The table lists the volume per atom, minimum optical phonon frequency, density and maximum zone-centre phonon frequency without LO shift of 10 crystals that contain gallium, calculated with PET-OMat-S+D3(BJ) in UPET 0.3.1.

```
crystal    structure  volume per atom (Å³)  min. optical phonon at Γ (cm⁻¹)  density (g/cm³)  max. phonon at Γ, no LO shift (cm⁻¹)
AlGa4N5           Cm                 11.29                            156.6            5.530                                 719.3
ScAlGaN3        Imm2                  9.74                            138.5            5.219                                 643.4
Ga2O3           C2/m                 10.80                            109.0            5.765                                 723.8
AlGaSbP         Pmm2                 24.31                             71.5            4.260                                 404.3
Al4GaP5          R3m                 20.24                             63.8            2.728                                 480.7
Ga4SbAs5         I-4                 25.00                             61.1            5.149                                 248.6
Ga3SbAsP          Cm                 23.77                             43.2            5.086                                 346.8
GaIn3Se3S         Pm                 27.30                             33.0            5.195                                 282.1
Ga2TeSe        P-6m2                 27.19                             18.8            5.282                                 286.8
YScGaN3         Imm2                 11.87                           −161.2            5.725                                 584.8
```

Where the volume per atom was larger, the maximum zone-centre phonon frequency without LO shift was usually lower. A counterexample was AlGa4N5 compared with ScAlGaN3. Its volume per atom of 11.29 Å³ exceeded the 9.74 Å³ of ScAlGaN3, but its maximum zone-centre phonon frequency without LO shift of 719.3 cm⁻¹ was higher than the 643.4 cm⁻¹ of ScAlGaN3.

GaIn3Se3S had the largest volume per atom, 27.30 Å³, and ScAlGaN3 the smallest, 9.74 Å³. For the crystals that contain nitrogen, 3 in all, the mean volume per atom came to 10.97 Å³. The others averaged 22.66 Å³. Any negative value in the table of phonon frequencies represented an imaginary frequency and showed that the structure was unstable in this form.